### Minimum direct gaps of crystals of two elements, calculated

The table gives minimum direct gaps of 9 crystals of two elements. These are calculated values, obtained with PBEsol0 in PySCF 2.15.1. Geometry relaxation was done with a different method, PBEsol, before these calculations. Mean atomic mass is included for reference. It is derived from the formula alone.

```
crystal    structure  mean atomic mass (u)  minimum direct gap (eV)
AlN         P6_3/mmc                 20.49                      5.6
ZnO      zinc blende                 40.69                      2.6
SiGe              Cm                 50.36                      2.2
HfO2        I4_1/amd                 70.16                      7.2
InP      zinc blende                 72.90                      1.9
CaTe       rock salt                 83.84                      4.2
ZnTe     zinc blende                 96.49                      2.7
SrTe       rock salt                107.61                      3.9
BaTe       rock salt                132.47                      3.2
```

There is no clear trend between the mean atomic mass and the minimum direct gap here. The minimum direct gap ranges from 1.9 eV for InP to 7.2 eV for HfO2. Moving down the group in CaTe 4.2 eV, SrTe 3.9 eV, BaTe 3.2 eV, the minimum direct gap decreases every time.